Calculations with HSE06 in the unnamed plane-wave code gave the maximum gap near the Fermi level, distance to the site's neighbours and change in volume per atom listed here for 11 point defects in crystals that contain phosphorus.

```
crystal     crystal structure                      defect  max. gap near the Fermi level (eV)  mean distance to neighbours (Å)  change in volume (%)
AuPO4                    C2/c                    4.17% Se                                2.54                            2.192                   5.5
MgGeP2                  I-42d                    6.25% Ag                                1.41                            2.501                  −0.3
KPH2O4                   Fdd2  As-doped, cell of 32 atoms                                6.70                            1.691                   2.0
SrRuP2O8                 C2/m                     3.12% N                                2.02                            1.676                   0.2
Zn3P2                P4_2/nmc  Cd-doped, cell of 40 atoms                                1.14                            2.598                   1.3
CdGeP2                  I-42d  Te-doped, cell of 40 atoms                                1.38                            2.773                   1.2
Na2Ge3P3                 C2/m  Sn-doped, cell of 48 atoms                                1.29                            2.718                   0.9
Ga3InP4                  Amm2  Zn-doped, cell of 32 atoms                                1.85                            2.356                  −1.7
RhP2                   P2_1/c  Fe-doped, cell of 36 atoms                                0.83                            2.250                  −1.2
In3AgP2Te2              P-4m2  Si-doped, cell of 32 atoms                                0.70                            2.568                   0.2
BeCdGe2P4                 I-4  Cu-doped, cell of 40 atoms                                1.59                            2.284                  −1.9
```

- At the top of the range in maximum gap near the Fermi level stood As-doped KPH2O4 with 6.70 eV, and at the bottom Si-doped In3AgP2Te2 with 0.70 eV.
- Where the maximum gap near the Fermi level was larger, the distance to the site's neighbours was usually smaller.
- One exception was MgGeP2 with 6.25% Ag: its maximum gap near the Fermi level was larger than that of Fe-doped RhP2 (1.41 eV against 0.83 eV), yet its distance to the site's neighbours was larger (2.501 Å against 2.250 Å).